Computed density, volume per atom and band gap for crystals of space group P-43m

Calculated values of density, volume per atom and band gap for 9 crystals of space group P-43m are collected in the table. The calculations used PBEsol in VASP. Unlike the other columns, the mean atomic mass comes from the formula, not from the calculations.

| crystal | mean atomic mass (u) | density (g/cm³) | volume per atom (Å³) | band gap (eV) |
|---|---|---|---|---|
| In4Bi3Sb | 151.0 | 6.8 | 37.1 | 0.0 |
| Nb2Cd3As4 | 91.4 | 6.4 | 23.7 | 0.0 |
| Ag4BrN | 87.6 | 6.3 | 22.9 | 0.4 |
| Y3ScPt4Sb4 | 131.6 | 9.6 | 22.6 | 0.5 |
| Mg3Cd5Si4 | 62.3 | 4.9 | 21.1 | 0.0 |
| MnAgPtPb | 141.3 | 13.0 | 18.0 | 0.0 |
| Hf3SnO8 | 65.2 | 10.0 | 10.9 | 3.9 |
| Hf3GeO8 | 61.3 | 9.7 | 10.5 | 4.4 |
| Hf3SiO8 | 57.6 | 9.4 | 10.2 | 4.3 |

On the whole, the crystals with a larger volume per atom are those with a smaller band gap, with some exceptions. Ag4BrN runs against this: its volume per atom is larger than that of MnAgPtPb (22.9 Å³ against 18.0 Å³), yet its band gap, 0.4 eV, is larger than the 0.0 eV of MnAgPtPb. A mean band gap of 4.2 eV belongs to the 3 crystals that contain hafnium. For the remaining crystals it is 0.1 eV. Measured band gaps are usually larger than those calculated with PBEsol.